## A table of maximum instantaneous d-shell moment and Sommerfeld coefficient for crystals that contain aluminium

Using w2dynamics with PBEsol+DMFT, we calculated the maximum instantaneous d-shell moment and Sommerfeld coefficient of 15 crystals that contain aluminium. The results are tabulated here. The structures used here come from relaxations with r2SCAN. DMFT describes the paramagnet at 600 K.

| crystal | max. instantaneous moment of a d shell (μB) | Sommerfeld coefficient γ (mJ/(K²·mol of atoms)) |
|---|---|---|
| Al3CoNi2 (P-3m1) | 1.333 | 2.2 |
| TiAl5 (C2/m) | 1.701 | 2.0 |
| Cr2Al (I4/mmm) | 1.950 | 3.3 |
| AlNi4 (I4/m) | 1.002 | 3.5 |
| Ti3Al2Mo (P-3m1) | 1.681 | 1.0 |
| Al3NiRh2 (P-3m1) | 1.104 | 1.7 |
| Al8Co (I4/mmm) | 1.393 | 1.6 |
| Cr4Al3 (I4/mmm) | 2.153 | 4.6 |
| TiAlN2 (R-3m) | 1.437 | 0.9 |
| HfNbAlN3 (P3m1) | 1.609 | 0.4 |
| MnAl2Re3 (Amm2) | 2.009 | 1.7 |
| Ti2Al (P6_3/mmc) | 1.680 | 3.3 |
| MnAlRe (I4mm) | 1.932 | 2.0 |
| AlGaCo2 (P4/mmm) | 1.345 | 1.5 |
| TiAl3 (I4/mmm) | 1.669 | 1.1 |

We see no systematic dependence of maximum instantaneous d-shell moment on Sommerfeld coefficient here. We find the smallest maximum instantaneous d-shell moment for AlNi4, 1.002 μB, and the largest for Cr4Al3, 2.153 μB.